**Current results on density, band gap and volume per atom for crystals that contain indium**

In this round I calculated density, band gap and volume per atom for 11 crystals that contain indium using the unnamed plane-wave code with HISS, and I list the values here. The mean atomic mass column is taken from the formulas and not from any of the runs.

<table>
<tr><th>crystal</th><th>structure</th><th>density (g/cm³)</th><th>band gap (eV)</th><th>mean atomic mass (u)</th><th>volume per atom (Å³)</th></tr>
<tr><td>BaMgIn3</td><td>I-4m2</td><td>5.73</td><td>0.00</td><td>101</td><td>29.33</td></tr>
<tr><td>In2Au2SnSb</td><td>P-4m2</td><td>9.76</td><td>0.00</td><td>144</td><td>24.51</td></tr>
<tr><td>In6SbAs4P</td><td>P3m1</td><td>5.57</td><td>0.36</td><td>95</td><td>28.37</td></tr>
<tr><td>Al2GaInB2Sb6</td><td>C2</td><td>5.35</td><td>0.63</td><td>83</td><td>25.63</td></tr>
<tr><td>Al2GaIn2Sb5</td><td>R3m</td><td>5.16</td><td>0.92</td><td>96</td><td>30.96</td></tr>
<tr><td>ZnInAsTe</td><td>R3m</td><td>5.63</td><td>1.34</td><td>96</td><td>28.22</td></tr>
<tr><td>Al2GaIn2As5</td><td>R3m</td><td>4.91</td><td>1.42</td><td>73</td><td>24.64</td></tr>
<tr><td>ZnInPTe</td><td>R3m</td><td>5.26</td><td>1.69</td><td>85</td><td>26.73</td></tr>
<tr><td>Al2GaIn2P5</td><td>R3m</td><td>3.81</td><td>2.22</td><td>51</td><td>22.14</td></tr>
<tr><td>Al2GaIn2N5</td><td>R3m</td><td>5.70</td><td>2.74</td><td>42</td><td>12.33</td></tr>
<tr><td>Sc2Al2InN5</td><td>C2/m</td><td>5.33</td><td>3.67</td><td>33</td><td>10.24</td></tr>
</table>

- Of the crystals in the table, Al2GaIn2Sb5 has the largest volume per atom (30.96 Å³) and Sc2Al2InN5 the smallest volume per atom (10.24 Å³).
- I see a general tendency for a higher mean atomic mass to go with a larger volume per atom.
- I note an exception in In2Au2SnSb compared with In6SbAs4P: its mean atomic mass is higher (144 u versus 95 u), while its volume per atom is smaller (24.51 Å³ versus 28.37 Å³).
- I split the table: the mean volume per atom is 20.99 Å³ for the 6 crystals that contain aluminium and 27.43 Å³ for the remaining ones.

Whether all of these crystals can actually be made is not shown by calculations like these, and some of them exist only on paper.